# Calculated minimum optical phonon frequency and maximum zone-centre phonon frequency without LO shift for crystals of space group Imm2

Below are the minimum optical phonon frequency and maximum zone-centre phonon frequency without LO shift of 10 crystals of space group Imm2. Each value was computed with SevenNet-0 in SevenNet.

| crystal | min. optical phonon at Γ (cm⁻¹) | max. phonon at Γ, no LO shift (cm⁻¹) |
|---|---|---|
| CsRbPdIBr5 | 17 | 195.55 |
| BaCaTi2O6 | −100 | 780.82 |
| GaIn2P3 | 71 | 349.43 |
| Sr2Ca2Bi2O | 36 | 272.78 |
| BaRu2PbO6 | 49 | 495.09 |
| Sr2Ca2Sb2O | 49 | 297.21 |
| Al3PN2 | 173 | 576.94 |
| CaMgTi2O6 | −160 | 770.18 |
| Ti2Mo2CN | 131 | 569.86 |
| Sr2Ca2As2O | 34 | 342.67 |

- Of the crystals listed, BaCaTi2O6 has the highest maximum zone-centre phonon frequency without LO shift, 780.82 cm⁻¹, and CsRbPdIBr5 has the lowest, 195.55 cm⁻¹.
- Sorted by maximum zone-centre phonon frequency without LO shift, the crystals show no systematic order in minimum optical phonon frequency.
- Averaged over the 3 crystals that contain titanium, the maximum zone-centre phonon frequency without LO shift is 706.95 cm⁻¹, compared with 361.38 cm⁻¹ for the rest.
- The members of the series Sr2Ca2As2O 342.67 cm⁻¹, Sr2Ca2Sb2O 297.21 cm⁻¹, Sr2Ca2Bi2O 272.78 cm⁻¹ differ in a single element, taken from successive periods of one group. The maximum zone-centre phonon frequency without LO shift drops from each member to the next.

In the table, a negative frequency denotes an imaginary frequency. An imaginary frequency shows that the structure is not stable in this form. A calculated result does not establish that a crystal can be made, and some of the crystals considered here exist only on paper.